Crystals that contain aluminium and their mean nearest-neighbour distance, effective electron mass and effective hole mass

We used VASP with PBEsol to calculate the mean nearest-neighbour distance, effective electron mass and effective hole mass of 9 crystals that contain aluminium. The table shows the values.

```
crystal     structure  mean nearest-neighbour distance (Å)  electron mass (mₑ)  hole mass (mₑ)
TaNbAl2O8          Cm                                 1.86                 1.4           2.748
LaAlS3           R-3c                                 2.47                 0.8           0.454
Li2AlBS4          I-4                                 2.10                 0.4           0.562
Al5GaAsPN4         P3                                 1.98                 0.2           0.531
AlGaIn2N4        P3m1                                 1.99                 0.1           0.271
Al2Ga3As5       I-4m2                                 2.45                 0.1           0.139
Al3InO6            Cm                                 1.86                 0.3           2.829
Li2AlInSe4        I-4                                 2.46                 0.3           0.526
Al2In2AsP3       Amm2                                 2.43                 0.3           0.212
```

The largest effective hole mass in the table is that of Al3InO6, 2.829 mₑ. The smallest is that of Al2Ga3As5, 0.139 mₑ. There is a tendency for the mean nearest-neighbour distance to decrease as the effective hole mass increases. An exception is LaAlS3. Its effective hole mass is larger than that of Al2Ga3As5 (0.454 mₑ against 0.139 mₑ), but its mean nearest-neighbour distance is larger: 2.47 Å against 2.45 Å. Al5GaAsPN4 and Li2AlInSe4 have nearly the same effective hole mass, 0.531 mₑ and 0.526 mₑ. Their mean nearest-neighbour distances differ clearly, 1.98 Å against 2.46 Å.